# Table of band gap and effective hole mass for crystals that contain hafnium

The band gap and effective hole mass of 6 crystals that contain hafnium are listed below. They were computed with Elk, using PBE. The crystal structures had been relaxed with PBEsol before these calculations. The mean atomic mass is not a result of the calculations. It follows from the formula. Band gaps calculated with PBE are usually smaller than measured ones.

```
crystal         structure  band gap (eV)  mean atomic mass (u)  hole mass (mₑ)
HfPtSi       half-Heusler           1.33                   134            0.43
HfO2             fluorite           3.85                    70            0.72
HfSiC2               P3m1           1.23                    58            0.88
HfGeO4              I-4m2           3.07                    53            3.79
HfPbO3   cubic perovskite           2.48                    87            0.49
HfTiO4               Cmmm           2.18                    48            2.14
```

The table shows an inverse link. A larger effective hole mass mostly comes with a lower mean atomic mass. The tendency fails for HfGeO4 and HfTiO4. Of the two, HfGeO4 has the larger effective hole mass, with 3.79 mₑ against 2.14 mₑ. But the mean atomic mass of HfGeO4 is higher: 53 u against 48 u. The effective hole mass of HfGeO4 is 3.79 mₑ, the largest in the table. The effective hole mass of HfPtSi is 0.43 mₑ, the smallest.